**Computed mean nearest-neighbour distance and work function for sheets that contain tantalum**

For 6 sheets that contain tantalum, mean nearest-neighbour distance and work function were calculated with r2SCAN+D3(BJ)-ATM, using the unnamed plane-wave code. The results are tabulated below.

| crystal | form | mean nearest-neighbour distance (Å) | work function (eV) |
|---|---|---|---|
| TaWS4 | 4 layers | 2.4209 | 6.0 |
| TaS2 | 2 layers | 2.4677 | 6.1 |
| TaSnS4 | 2 layers | 2.4813 | 5.6 |
| TaNbSb2S8 | single layer | 2.4868 | 5.6 |
| HfTaSe4 | single layer | 2.6132 | 4.9 |
| Ta5Te2 | 2 layers | 2.8739 | 3.8 |

Crystals with a larger work function mostly have a smaller mean nearest-neighbour distance. Compare TaS2 and TaWS4: work function is 6.1 eV and 6.0 eV, mean nearest-neighbour distance is 2.4677 Å and 2.4209 Å. So TaS2 has the larger work function but the larger mean nearest-neighbour distance.